### Table of formation energy, density and mean nearest-neighbour distance for crystals of three elements

Using PET-OMat-S as implemented in UPET, the formation energy, density and mean nearest-neighbour distance of 7 crystals of three elements were calculated. The results are shown below.

| crystal | formation energy (eV/atom) | density (g/cm³) | mean nearest-neighbour distance (Å) |
|---|---|---|---|
| Cd3Te2Se (Imm2) | -0.5092 | 5.451 | 2.753 |
| TaCrAl10 (P312) | -0.1286 | 4.465 | 2.737 |
| Ga8AgPt (C222) | -0.1311 | 7.558 | 2.633 |
| Ga3BSb4 (R3m) | 0.1076 | 5.440 | 2.535 |
| ZrTaC2 (P-6m2) | -0.6939 | 10.220 | 2.270 |
| Ti2CrN3 (Immm) | -1.3211 | 5.634 | 2.080 |
| Ti3SnC4 (P-43m) | 0.1029 | 4.569 | 2.077 |

In general, the formation energy tends to be lower where the density is higher, though not in every case. Not every pair follows the pattern. For Ga3BSb4 and TaCrAl10, the densities are 5.440 g/cm³ and 4.465 g/cm³, so Ga3BSb4 has the higher density, yet the formation energies are 0.1076 eV/atom and -0.1286 eV/atom, and the formation energy of Ga3BSb4 is the higher one. The formation energy ranges from -1.3211 eV/atom for Ti2CrN3 to 0.1076 eV/atom for Ga3BSb4.